## Calculated minimum direct gap, ionisation energy and electron affinity for films that contain cadmium

I ran PBE calculations in VASP on 6 films that contain cadmium, and the table below collects their minimum direct gap, ionisation energy and electron affinity. Structures had been relaxed with r2SCAN prior to these runs.

| crystal | crystal structure | film | minimum direct gap (eV) | ionisation energy (eV) | electron affinity (eV) |
|---|---|---|---|---|---|
| MgCdSeS(11-20) | P3m1 | 8.3 Å | 2.336 | 6.23 | 3.9 |
| CdSe(11-20) | wurtzite | 8.6 Å | 1.576 | 5.82 | 4.2 |
| CaCd2P2(11-20) | P-3m1 | 8.5 Å | 0.743 | 4.31 | 3.6 |
| CdHClO(11-20) | P6_3mc | 9.1 Å | 2.932 | 6.97 | 4.0 |
| CdZnS2(11-20) | R3m | 7.9 Å | 2.010 | 6.02 | 4.0 |
| CdGeAs2(110) | I-42d | 16.8 Å | 0.540 | 4.93 | 4.4 |

The minimum direct gap is largest for CdHClO(11-20) and smallest for CdGeAs2(110), at 2.932 eV and 0.540 eV respectively. I see a tendency for a larger minimum direct gap to go with a higher ionisation energy. It is not without exceptions. Compare CaCd2P2(11-20) with CdGeAs2(110): CaCd2P2(11-20) has the larger minimum direct gap (0.743 eV versus 0.540 eV), but an ionisation energy (4.31 eV) that is lower than that of CdGeAs2(110) (4.93 eV).